Computed elastic constant C13 and Poisson's ratio for crystals that contain arsenic

We report here the elastic constant C13 and Poisson's ratio of 9 crystals that contain arsenic, each calculated with PET-MAD-S 1.6 in UPET 0.3.1.

| crystal | structure | C13 (GPa) | Poisson's ratio |
|---|---|---|---|
| Ga2AsP | P3m1 | 28.6 | 0.24 |
| BaHfBiAs | R3m | 38.2 | 0.22 |
| Sr2AsH | P4/mmm | 8.2 | 0.20 |
| NaAsTeSe | R3m | 21.9 | 0.34 |
| AlGa3Bi2As2 | P3m1 | 23.3 | 0.26 |
| In5SbAs3P | R3m | 32.6 | 0.31 |
| SrZrAs2 | R-3m | 42.7 | 0.21 |
| Al3AsP2 | I-4m2 | 54.9 | 0.25 |
| K2Be2SbAs | P-6m2 | 8.3 | 0.20 |

In the present data, elastic constant C13 and Poisson's ratio vary largely independently of each other.